Table of elastic constant C11, formation energy, minimum direct gap and elastic constant C33 for crystals of space group P4/mmm that contain oxygen

Below are the elastic constant C11, formation energy, minimum direct gap and elastic constant C33 for 8 crystals of space group P4/mmm that contain oxygen. All values were calculated with PBE using Quantum ESPRESSO.

```
crystal    C11 (GPa)  formation energy (eV/atom)  minimum direct gap (eV)  C33 (GPa)
ZrHfPb2O6     263.08                     −2.4816                      2.4        306
Ca2NbAlO6     353.96                     −2.9143                      1.8        285
Sr2ZrPbO6     222.13                     −2.4297                      1.9        256
Mg3ZnO4       302.80                     −2.3386                      3.3        256
Ba2NbAlO6     288.92                     −2.8704                      0.9        208
BaPbO2        122.56                     −1.7420                      0.8        143
BaSrSeO        98.32                     −2.0498                      1.7         85
BaSrTeO        81.09                     −1.7078                      1.3         71
```

At the top of the range of elastic constant C11 is Ca2NbAlO6 with 353.96 GPa. At the bottom is BaSrTeO with 81.09 GPa. In most cases, a crystal with a higher elastic constant C11 has a lower formation energy. Against this tendency, Mg3ZnO4 has a higher elastic constant C11 than ZrHfPb2O6 (302.80 GPa against 263.08 GPa) and still a higher formation energy (−2.3386 eV/atom against −2.4816 eV/atom). For the 4 crystals that contain barium, the elastic constant C11 averages 147.72 GPa. The other crystals average 285.49 GPa.